**Calculated defect formation energy and density of states near the Fermi level for point defects in crystals that contain selenium**

The numbers below are calculated, not measured: defect formation energy and density of states near the Fermi level for 17 point defects in crystals that contain selenium, obtained with PBE+D3(BJ) in VASP.

\begin{tabular}{lrrrr}
\hline
crystal & crystal structure & defect & defect formation energy (eV) & DOS within 0.4 eV of the Fermi level (states/eV per atom) \\
\hline
TaMoSe4 & P-6m2 & O interstitial, cell of 25 atoms & -0.908 & 0.221 \\
TaNb3Se8 & P3m1 & Ta interstitial, cell of 37 atoms & -0.897 & 0.501 \\
ZrHfTe2Se2 & P3m1 & H interstitial, cell of 25 atoms & 0.645 & 0.270 \\
Ta2Se & P4/nmm & B interstitial, cell of 25 atoms & 1.016 & 0.551 \\
TiPtSe4 & P-3m1 & Se vacancy (site 2 of 4), cell of 35 atoms & 1.800 & 0.339 \\
NbSnSe2S2 & P3m1 & S-on-Sn antisite, cell of 24 atoms & 1.982 & 0.339 \\
Pt2Se3S & P3m1 & S vacancy, cell of 23 atoms & 2.046 & 0.309 \\
Pt3Se4S2 & P3m1 & S vacancy (site 2 of 2), cell of 35 atoms & 2.082 & 0.267 \\
Pt2TeSe3 & P-3m1 & Se interstitial, cell of 37 atoms & 2.384 & 0.319 \\
TaW2SnSe3S5 & P3m1 & Se vacancy (next to 3 Ta), cell of 47 atoms & 2.502 & 0.257 \\
TaSeS & P6\_3mc & S vacancy, cell of 23 atoms & 3.236 & 0.497 \\
VMoSeS3 & P3m1 & S vacancy (site 3 of 3), cell of 23 atoms & 3.334 & 0.369 \\
TaMoSe2S2 & P3m1 & S vacancy (next to 3 Mo), cell of 23 atoms & 3.654 & 0.453 \\
NbMoSe2S2 & P3m1 & S-on-Nb antisite, −0.8\% biaxial strain in the (0001) plane, cell of 24 atoms & 4.474 & 0.170 \\
NbWSe4 & P-6m2 & W vacancy, cell of 23 atoms & 4.691 & 0.720 \\
HfSeS & P-6m2 & Hf vacancy (next to 6 Se), cell of 23 atoms & 5.127 & 0.296 \\
Ta2Mo2SeS7 & P3m1 & Mo vacancy (site 1 of 2), cell of 35 atoms & 6.237 & 0.395 \\
\hline
\end{tabular}

If you sort by density of states near the Fermi level, the W vacancy in NbWSe4 comes out on top with 0.720 states/eV per atom and the S-on-Nb antisite in NbMoSe2S2 at the bottom with 0.170 states/eV per atom. There is no clear trend linking defect formation energy and density of states near the Fermi level among the entries here. With a defect formation energy of −0.908 eV for the O interstitial in TaMoSe4 and −0.897 eV for the Ta interstitial in TaNb3Se8, the two are close in that respect, yet the density of states near the Fermi level is quite different (0.221 states/eV per atom versus 0.501 states/eV per atom). For clarity: the defects carry no charge, and the energies assume atoms are exchanged with the pure elements.